### Table of mean nearest-neighbour distance and Fermi velocity for crystals of space group P4/mmm that contain antimony

Calculations with PBE in VASP 6.6.1 gave the mean nearest-neighbour distance and Fermi velocity shown here. The table contains 11 crystals of space group P4/mmm that contain antimony.

\begin{tabular}{lrr}
\hline
crystal & mean nearest-neighbour distance (Å) & mean Fermi velocity (×10⁵ m/s) \\
\hline
SbBrO2 & 2.1490 & 2.379 \\
MgCuSbBr & 2.6758 & 4.409 \\
InNi2Sb & 2.7790 & 4.918 \\
InPd2Sb & 2.9123 & 6.454 \\
GeSb & 2.9257 & 11.751 \\
InCu2Sb & 2.9355 & 9.498 \\
Li2MgSb & 3.0173 & 8.203 \\
InAu2Sb & 3.0635 & 8.939 \\
Cd2SbI & 3.0916 & 8.589 \\
NaSb & 3.2969 & 10.550 \\
InSb & 3.3387 & 9.363 \\
\hline
\end{tabular}

The Fermi velocity ranges from 2.379 ×10⁵ m/s for SbBrO2 to 11.751 ×10⁵ m/s for GeSb. A larger mean nearest-neighbour distance tends to go with a higher Fermi velocity. The rule does not hold for every pair. Cd2SbI and GeSb form an exception. The mean nearest-neighbour distance of Cd2SbI is 3.0916 Å, against 2.9257 Å for GeSb. The Fermi velocity of Cd2SbI is 8.589 ×10⁵ m/s, which is lower than the 11.751 ×10⁵ m/s of GeSb.